We calculated the density of states near the Fermi level and maximum atomic spin moment of 8 crystals of space group P4/mmm with r2SCAN, using VASP 6.6.1, and collected the results in the table below. The crystal structures were relaxed beforehand with PBEsol.

| crystal | DOS within 0.2 eV of the Fermi level (states/eV per atom) | max. spin moment of an atom (μB) |
|---|---|---|
| Zn2CrFe | 0.4 | 3.20 |
| Co2Ni5Pt | 1.0 | 2.03 |
| NbFeSn2O6 | 0.1 | 4.03 |
| ScTiCu2 | 0.9 | 0.47 |
| Co7W | 0.7 | 2.02 |
| HfCrN2 | 0.3 | 3.01 |
| SrFeCO2 | 0.2 | 2.78 |
| Ba2TaFeO6 | 0.1 | 3.96 |

Where the density of states near the Fermi level is higher, the maximum atomic spin moment is usually smaller. Zn2CrFe and SrFeCO2 are an exception. Zn2CrFe has a higher density of states near the Fermi level than SrFeCO2 (0.4 states/eV per atom and 0.2 states/eV per atom), but a larger maximum atomic spin moment (3.20 μB and 2.78 μB). In the table, 3 crystals contain oxygen. Their mean density of states near the Fermi level is 0.1 states/eV per atom, compared with 0.7 states/eV per atom for the rest.